**Fermi velocity and density of states near the Fermi level for a set of crystals of space group P4/mmm**

For 8 crystals of space group P4/mmm, Fermi velocity and density of states near the Fermi level were calculated with PBE+SOC using GPAW 26.7.0. The results are given below. All structures were first relaxed with PBE and then used as input.

```
crystal  mean Fermi velocity (×10⁵ m/s)  DOS within 0.2 eV of the Fermi level (states/eV per atom)
IrW                               7.238                                                       0.48
RuW                               5.678                                                       1.03
VMoC2                             5.195                                                       0.58
RhW                               7.001                                                       0.51
LiAlAg2                          12.067                                                       0.26
Nb2SiC                            5.620                                                       0.53
PdPt                              3.086                                                       1.66
ZnPt                             10.585                                                       0.23
```

The highest Fermi velocity in the table belongs to LiAlAg2 (12.067 ×10⁵ m/s), the lowest to PdPt (3.086 ×10⁵ m/s). Density of states near the Fermi level and Fermi velocity tend to move in opposite directions here. Crystals with a higher density of states near the Fermi level mostly show a lower Fermi velocity. RuW and VMoC2 do not follow this tendency. RuW has the higher density of states near the Fermi level (1.03 states/eV per atom against 0.58 states/eV per atom), but its Fermi velocity is higher (5.678 ×10⁵ m/s against 5.195 ×10⁵ m/s).